### Table of band gap and effective hole mass for crystals that contain indium

For 6 crystals that contain indium, the band gap and effective hole mass were calculated with r2SCAN using GPAW 26.7.0, and the results are collected in the following table. The crystal structures were relaxed beforehand with a different method, LDA. Unlike the other columns, the mean atomic mass is not calculated but is fixed by the chemical formula.

| crystal | structure | band gap (eV) | hole mass (mₑ) | mean atomic mass (u) |
|---|---|---|---|---|
| Ga5InAs3P3 | P3m1 | 0.684 | 0.3 | 65.1 |
| Al2In2As3P | Pm | 1.339 | 0.4 | 67.4 |
| Al3In3As5P | P3m1 | 1.164 | 0.2 | 69.2 |
| AlGa2InS6 | R3 | 1.753 | 0.6 | 47.4 |
| In2AsP | Pmn2_1 | 0.696 | 0.1 | 83.9 |
| InCdS2Cl | P2/m | 1.231 | 0.9 | 65.4 |

A larger effective hole mass usually goes together with a lower mean atomic mass in this table. The comparison of Al2In2As3P with Ga5InAs3P3 runs against this pattern. Although Al2In2As3P has a larger effective hole mass (0.4 mₑ versus 0.3 mₑ), its mean atomic mass of 67.4 u is higher than that of Ga5InAs3P3 (65.1 u).